## Crystals of space group Pm that contain nitrogen, calculated formation energy, density and volume per atom

The table lists 12 crystals of space group Pm that contain nitrogen with their formation energy, density and volume per atom, calculated with PBEsol in VASP. Values of mean atomic mass follow directly from the chemical formula.

\begin{tabular}{lrrrr}
\hline
crystal & formation energy (eV/atom) & mean atomic mass (u) & density (g/cm³) & volume per atom (Å³) \\
\hline
Hf3Ti2WN6 & -1.655 & 74.92 & 11.896 & 10.46 \\
Al2GaN3 & -1.204 & 27.62 & 4.258 & 10.77 \\
Zr7HfC2N6 & -1.735 & 57.82 & 8.003 & 12.00 \\
GaAs2N3 & 0.216 & 43.60 & 5.378 & 13.46 \\
La2Sc2N3F3 & -2.529 & 46.67 & 5.226 & 14.83 \\
Al3GaP2N2 & -0.632 & 30.08 & 3.360 & 14.87 \\
Ga4AsPN2 & -0.173 & 51.60 & 5.436 & 15.76 \\
GaInSb2N4 & 0.212 & 60.51 & 6.143 & 16.36 \\
In4PN3 & 0.041 & 66.53 & 6.264 & 17.64 \\
Tl2S3N2O3 & -0.153 & 58.10 & 4.925 & 19.59 \\
Al4In6As2P7N & -0.254 & 58.88 & 4.316 & 22.65 \\
In6Sb5N & 0.070 & 109.31 & 5.926 & 30.63 \\
\hline
\end{tabular}

A tendency is seen for the density to be higher in crystals whose mean atomic mass is higher. An exception is Al4In6As2P7N: its mean atomic mass is higher than that of GaAs2N3 (58.88 u against 43.60 u), yet its density is lower (4.316 g/cm³ against 5.378 g/cm³). Al4In6As2P7N has the heavier atoms but is the less dense of the two, because its atoms take up more room: a volume per atom of 22.65 Å³ against 13.46 Å³ for GaAs2N3. Density is the mean atomic mass divided by the volume per atom, so this accounts for the difference. The 3 crystals that contain aluminium have a mean density of 3.978 g/cm³, the others one of 6.577 g/cm³. The highest density in the table is found for Hf3Ti2WN6 (11.896 g/cm³), the lowest for Al3GaP2N2 (3.360 g/cm³).